Calculated density and formation energy for crystals that contain antimony

The table below lists the density and formation energy of 17 crystals that contain antimony, all calculated with rev-vdW-DF2 in VASP.

| crystal | structure | density (g/cm³) | formation energy (eV/atom) |
|---|---|---|---|
| GaB3Sb2N2 | R3m | 5.6 | 0.2912 |
| GeBiSbTe4 | P2/m | 6.8 | -0.1516 |
| SiGeSb2 | R3m | 4.4 | 0.2724 |
| BiSb3Se6 | Cm | 6.3 | -0.3007 |
| Ge2Sb2O5 | P-3m1 | 5.9 | -0.9332 |
| Si2SbAsTe5 | P3m1 | 5.9 | 0.0445 |
| Y2GeSb2Te7 | P3m1 | 6.0 | -0.6515 |
| AlSb2PTe5 | P3m1 | 6.0 | -0.0407 |
| Ge2SnSb2Se6 | R3m | 5.7 | -0.2681 |
| Sn3Sb6Te7Se5 | P1 | 6.2 | -0.2313 |
| Hg2Sb2O5 | P-3m1 | 8.8 | -0.7137 |
| GeSnSb2Se5 | R3m | 5.7 | -0.2852 |
| SiSbTe3 | R-3 | 5.5 | -0.1004 |
| BiSb3Te6 | Pm | 6.6 | -0.1434 |
| Na2La2SbCl5 | I4/mmm | 3.1 | -1.8296 |
| BiSbS4 | Cm | 5.4 | -0.3829 |
| Mn2Sb2O5 | P-3m1 | 5.9 | -1.1037 |

Knowing the density of a crystal here tells us little about its formation energy. The highest density belongs to Hg2Sb2O5 (8.8 g/cm³), while Na2La2SbCl5 has the lowest (3.1 g/cm³). Of the crystals in the table, 3 contain oxygen. Their mean density is 6.9 g/cm³, against 5.7 g/cm³ for the others.